### Maximum atomic spin moment and change in volume per atom across a set of point defects in crystals that contain cobalt

The table below lists the maximum atomic spin moment and change in volume per atom of 8 point defects in crystals that contain cobalt, all calculated with r2SCAN in GPAW.

```
crystal     crystal structure                      defect  max. spin moment of an atom (μB)  change in volume (%)
YCo5                   P6/mmm                      10% Zn                               1.9                  1.43
Al2CoRh                P4/mmm                      25% Pd                               0.8                  0.99
Co                        fcc  Sn-doped, cell of 27 atoms                               2.0                  2.77
Fe6CoNi2Pd               P4mm                    16.7% Ga                               3.1                  1.69
CoSi                    P2_13                      25% Be                               0.6                 -2.44
Fe2Co3Ni3               P-4m2                    16.7% Li                               3.0                  0.57
Fe9Co7                  Pm-3m                    11.1% Ru                               3.1                  2.34
Y2CoRu3                  R-3m                      25% Hf                               1.6                 -2.43
```

- In most cases, the crystal with the larger maximum atomic spin moment also has the larger change in volume per atom.
- A counterexample is found in Fe6CoNi2Pd with 16.7% Ga and Sn-doped Co: 3.1 μB against 2.0 μB in maximum atomic spin moment, so Fe6CoNi2Pd with 16.7% Ga has the larger maximum atomic spin moment, but 1.69 % against 2.77 % in change in volume per atom, so its change in volume per atom is smaller.
- If we take only the 3 crystals that contain iron, we find a mean maximum atomic spin moment of 3.1 μB, compared with 1.4 μB for all others.